### Distance to the site's neighbours and change in volume per atom of point defects in crystals that contain mercury

This table gives calculated values of the distance to the site's neighbours and change in volume per atom for 10 point defects in crystals that contain mercury, obtained with PBEsol in the unnamed plane-wave code.

```
crystal     crystal structure                                              defect  mean distance to neighbours (Å)  change in volume (%)
KHg2                     Imma                          Na-doped, cell of 24 atoms                             3.70                  -2.0
Ag5HgSn2                   Pm                                              20% Pb                             3.24                  13.0
InHg                     R-3m  6.25% Si, +2.4% biaxial strain in the (0001) plane                             2.82                  -1.1
Zn3Hg2Se5                 R3m                          Cd-doped, cell of 30 atoms                             2.63                   1.6
ZnHgTeSe                  R3m                          Cu-doped, cell of 28 atoms                             2.49                  -1.2
Cd5HgSe5S                  R3                           P-doped, cell of 48 atoms                             2.48                  -0.6
Ag2HgSiS4               I-42m                          Ga-doped, cell of 32 atoms                             2.47                  -0.5
CdHgS2                 Pna2_1                          Au-doped, cell of 32 atoms                             2.45                  -1.0
ZnCdHg4Se6                 Cm                                             4.17% P                             2.42                  -0.7
InHgPSe                   R3m                                            14.3% Ga                             2.41                  -1.7
```

No crystal in the table exceeds the change in volume per atom of Ag5HgSn2 with 20% Pb, which is 13.0 %, and none falls below that of Na-doped KHg2, which is -2.0 %. In this set of crystals, distance to the site's neighbours and change in volume per atom appear to be unrelated.